Below, the band gaps of 10 crystals that contain arsenic are shown. These values were obtained from PBE calculations in Quantum ESPRESSO 7.5. Before these calculations, the structures had been relaxed with PBEsol. Unlike the other columns, the mean atomic mass is taken from the formula. No calculation is needed for it. Measured band gaps are usually larger than those calculated with PBE.

| crystal | structure | mean atomic mass (u) | band gap (eV) |
|---|---|---|---|
| Al8SbAs7 | Pmm2 | 53.88 | 1.028 |
| AlAs | zinc blende | 50.95 | 1.443 |
| AlInAs2 | R3m | 72.91 | 0.473 |
| GaIn2As3 | Imm2 | 87.35 | 0.000 |
| LaWAs3 | R-3c | 109.50 | 0.000 |
| BaFe2As2 | I4/mmm | 79.77 | 0.000 |
| B2SbAs | R3m | 54.58 | 0.689 |
| Ga2BAs3 | Cmc2_1 | 62.50 | 0.734 |
| VCoAs2 | Pmn2_1 | 64.93 | 0.000 |
| WMoAs2P2 | Cm | 81.93 | 0.000 |

In most cases, a higher mean atomic mass goes with a smaller band gap. Exceptions may occur. AlInAs2 is an exception. Its mean atomic mass is higher than that of VCoAs2 (72.91 u against 64.93 u). Yet its band gap, 0.473 eV, is larger than that of VCoAs2, 0.000 eV. Of these crystals, 3 contain aluminium. Their mean band gap is 0.981 eV. For the others, it is 0.203 eV.